This brief collects calculated values of volume per atom, density and formation energy for 10 crystals of three elements. All calculations were done with MACE-MPA-0 in MACE.

| crystal | volume per atom (Å³) | density (g/cm³) | formation energy (eV/atom) |
|---|---|---|---|
| Y2ReO5 (P4/n) | 13.13 | 7.018 | -2.9528 |
| CsNbO3 (R3m) | 15.98 | 5.692 | -2.4099 |
| BaTeO4 (F-43m) | 21.77 | 4.181 | -1.5290 |
| Nb3VN4 (Pm-3m) | 10.51 | 7.620 | -0.9390 |
| MgZn3Te4 (Pmm2) | 31.03 | 4.889 | -0.5886 |
| LuCo3B2 (P6/mmm) | 10.60 | 9.746 | -0.5341 |
| Ga7BAs8 (Pm) | 22.45 | 5.076 | -0.2447 |
| MgSnPb (Fmmm) | 26.88 | 7.211 | -0.0126 |
| CoNi2Cu3 (P3m1) | 11.41 | 8.905 | 0.0289 |
| In3Sb2N (I-4m2) | 27.76 | 6.002 | 0.1524 |

Crystals with a higher density tend to have a smaller volume per atom. Compare MgSnPb with CsNbO3: the density is 7.211 g/cm³ for MgSnPb and 5.692 g/cm³ for CsNbO3, so MgSnPb has the higher density. Its volume per atom, however, is larger, 26.88 Å³ against 15.98 Å³. Density is mean atomic mass divided by volume per atom. For MgSnPb, the mass is 117 u against 55 u for CsNbO3, and this difference is large enough to make MgSnPb denser despite its larger volume per atom. Of all entries, Nb3VN4 shows the smallest volume per atom, 10.51 Å³, while MgZn3Te4 shows the largest, 31.03 Å³.